The following values are calculated, not measured: band gap, electron affinity and mean nearest-neighbour distance for 9 films with (100) faces, obtained with r2SCAN in VASP.

\begin{tabular}{lrrrrr}
\hline
crystal & crystal structure & film & band gap (eV) & electron affinity (eV) & mean nearest-neighbour distance (Å) \\
\hline
SiO2(100) & rutile & 6.3 Å & 5.5 & 3.6 & 1.72 \\
HfO2(100) & P4\_2/nmc & 7.1 Å & 4.3 & 1.8 & 2.00 \\
TiO2(100) & rutile & 9.2 Å & 2.8 & 5.2 & 1.85 \\
Cd2TeSe(100) & Pmn2\_1 & 4.4 Å & 2.6 & 3.4 & 2.63 \\
GaB2N3(100) & Imm2 & 8.2 Å & 2.6 & 3.4 & 1.59 \\
ZnCdTe2(100) & Pmn2\_1 & 9.0 Å & 2.3 & 3.4 & 2.65 \\
AlInAsP(100) & Pmn2\_1 & 8.2 Å & 1.7 & 3.9 & 2.41 \\
KMgBi(100) & P4/nmm & 9.7 Å & 0.9 & 2.6 & 3.11 \\
Pb4TeSeS2(100) & C2/m & 7.0 Å & 0.7 & 4.7 & 2.77 \\
\hline
\end{tabular}

The largest electron affinity in the table belongs to TiO2(100) (5.2 eV), and the smallest to HfO2(100) (1.8 eV). Comparing the mean nearest-neighbour distance with the electron affinity across the table, no consistent relation emerges.